The table lists surface energy and mean nearest-neighbour distance for 9 films that contain carbon. We compute all values with PET-OMat-S in UPET 0.3.1.

| crystal | crystal structure | film | surface energy (J/m²) | mean nearest-neighbour distance (Å) |
|---|---|---|---|---|
| Zr2AlC(11-20) | P6_3/mmc | 4.9 Å | 1.93 | 2.33 |
| ZrHf2C3(001) | Immm | 4.9 Å | 3.51 | 2.25 |
| Zr3CN(0001) | R-3 | 15.8 Å | 2.62 | 2.23 |
| Si3Ge2C(11-20) | P3m1 | 5.5 Å | 0.70 | 2.16 |
| TaNbC(11-20) | P3m1 | 4.7 Å | 3.05 | 2.10 |
| Sc3CoC4(100) | Immm | 8.4 Å | 1.71 | 1.84 |
| GeC(11-20) | R-3m | 6.5 Å | 1.46 | 1.73 |
| CaC2(001) | I4/mmm | 12.7 Å | 0.65 | 1.69 |
| GeC3(100) | Imm2 | 5.7 Å | 0.70 | 1.58 |

The surface energy and the mean nearest-neighbour distance tend to rise together here: a higher surface energy usually comes with a larger mean nearest-neighbour distance. TaNbC(11-20) and Zr2AlC(11-20) do not fit the tendency. With the higher surface energy (3.05 J/m² against 1.93 J/m²), TaNbC(11-20) still has the smaller mean nearest-neighbour distance (2.10 Å against 2.33 Å). Among these crystals, Zr2AlC(11-20) shows the largest mean nearest-neighbour distance (2.33 Å), while GeC3(100) shows the smallest (1.58 Å).